### Computed values for crystals with the Heusler structure: density of states near the Fermi level and Fermi velocity

This table lists the density of states near the Fermi level and Fermi velocity of 8 crystals with the Heusler structure. All values were calculated with PBEsol in Elk 10.4.9. All structures had already been relaxed with r2SCAN. The calculations here used those structures.

<table>
<tr><th>crystal</th><th>DOS within 0.2 eV of the Fermi level (states/eV per atom)</th><th>mean Fermi velocity (×10⁵ m/s)</th></tr>
<tr><td>Al2NiAg</td><td>0.236</td><td>10.520</td></tr>
<tr><td>MgScAu2</td><td>0.514</td><td>7.279</td></tr>
<tr><td>Al2NiRh</td><td>0.612</td><td>4.895</td></tr>
<tr><td>MgScCu2</td><td>0.677</td><td>5.006</td></tr>
<tr><td>Ac2ZnSn</td><td>0.937</td><td>3.666</td></tr>
<tr><td>Ac2ZnGe</td><td>0.938</td><td>3.653</td></tr>
<tr><td>Ac2ZnPb</td><td>1.024</td><td>3.597</td></tr>
<tr><td>TaCuRu2</td><td>1.282</td><td>2.982</td></tr>
</table>

Start with the extremes. TaCuRu2 has the highest density of states near the Fermi level in the table, at 1.282 states/eV per atom. Al2NiAg has the lowest, at 0.236 states/eV per atom. The Fermi velocity and the density of states near the Fermi level tend to move in opposite directions in this table. A crystal with a higher Fermi velocity will most often have a lower density of states near the Fermi level. A few may break the pattern. The trend does not hold for every pair. Compare MgScCu2 with Al2NiRh. The Fermi velocity of MgScCu2 is 5.006 ×10⁵ m/s, that of Al2NiRh is 4.895 ×10⁵ m/s. But the density of states near the Fermi level of MgScCu2 is higher, at 0.677 states/eV per atom against 0.612 states/eV per atom. Take the series Ac2ZnGe 0.938 states/eV per atom, Ac2ZnSn 0.937 states/eV per atom, Ac2ZnPb 1.024 states/eV per atom. One element is swapped for the next one down its group. The density of states near the Fermi level changes, but not in one direction. The mean density of states near the Fermi level is 0.966 states/eV per atom for the 3 crystals that contain actinium. It is 0.664 states/eV per atom for the others in the table.